Mean nearest-neighbour distance and surface energy of films that contain silicon

Calculations with SevenNet-0 in SevenNet 0.13.0 provide the mean nearest-neighbour distance and surface energy of 9 films that contain silicon, which are given in the table below.

| crystal | crystal structure | film | mean nearest-neighbour distance (Å) | surface energy (J/m²) |
|---|---|---|---|---|
| SrAg2Si2(100) | I4/mmm | 8.8 Å | 2.631 | 0.7 |
| CoAgSi4(11-20) | R-3m | 3.8 Å | 2.270 | 0.8 |
| ZrReSi(10-10) | P-62m | 6.0 Å | 2.560 | 2.5 |
| VMo2Si5Ge(010) | Cm | 9.0 Å | 2.516 | 1.1 |
| Cr2WSi6(001) | C222 | 19.2 Å | 2.461 | 1.5 |
| VCo2Si(110) | Heusler | 6.0 Å | 2.381 | 1.5 |
| Si4Ge6SnPb(010) | Cm | 6.1 Å | 2.453 | 0.7 |
| HfSiO4(110) | I4_1/amd | 9.4 Å | 1.725 | 1.2 |
| Si2GeN4(010) | P2_1/m | 4.5 Å | 1.704 | 2.4 |

Although the mean nearest-neighbour distance is almost equal for HfSiO4(110) (1.725 Å) and Si2GeN4(010) (1.704 Å), the surface energy differs markedly, at 1.2 J/m² against 2.4 J/m². In this table, the mean nearest-neighbour distance and the surface energy show no clear relation.